## Computed maximum atomic spin moment, density and volume per atom of crystals of two elements

Calculations with PBEsol in Quantum ESPRESSO 7.5 gave the maximum atomic spin moment, density and volume per atom of 16 crystals of two elements, which are listed in the table. The column of mean atomic mass was derived from the chemical formula alone and was not calculated.

| crystal | structure | max. spin moment of an atom (μB) | density (g/cm³) | volume per atom (Å³) | mean atomic mass (u) |
|---|---|---|---|---|---|
| Be2Fe | P6_3/mmc | 1.87 | 4.930 | 8.29 | 24.6 |
| Fe3N | P-6m2 | 2.02 | 8.351 | 9.02 | 45.4 |
| FeCo2 | CdI2 type | 2.39 | 9.003 | 10.68 | 57.9 |
| Fe3Ni | Cmmm | 2.49 | 8.570 | 10.96 | 56.6 |
| Ni7Pd | P2/m | 0.74 | 9.762 | 11.00 | 64.7 |
| AlCo | CsCl type | 0.00 | 6.359 | 11.22 | 43.0 |
| Co3As | Pm-3n | 1.44 | 9.246 | 11.30 | 62.9 |
| Co3Si2 | P-6m2 | 0.58 | 6.738 | 11.48 | 46.6 |
| Co2Rh | Immm | 1.86 | 10.419 | 11.73 | 73.6 |
| CoGe | CsCl type | 0.72 | 9.172 | 11.91 | 65.8 |
| FeF3 | R-3c | 3.95 | 3.647 | 12.84 | 28.2 |
| NiPt | P-3m1 | 0.86 | 16.121 | 13.07 | 126.9 |
| FePd | WC type | 2.90 | 10.149 | 13.28 | 81.1 |
| NbFe | CsCl type | 1.19 | 8.881 | 13.91 | 74.4 |
| TiMo | P4/mmm | 0.00 | 7.602 | 15.71 | 71.9 |
| MnBi | NiAs type | 3.49 | 9.986 | 21.94 | 132.0 |

The maximum atomic spin moment was about the same for Be2Fe (1.87 μB) and Co2Rh (1.86 μB), while the density was not: 4.930 g/cm³ for Be2Fe, 10.419 g/cm³ for Co2Rh. In this set, the density did not follow the maximum atomic spin moment in any clear way. The 7 crystals that contain iron averaged 2.40 μB in maximum atomic spin moment, while all other crystals averaged 1.08 μB.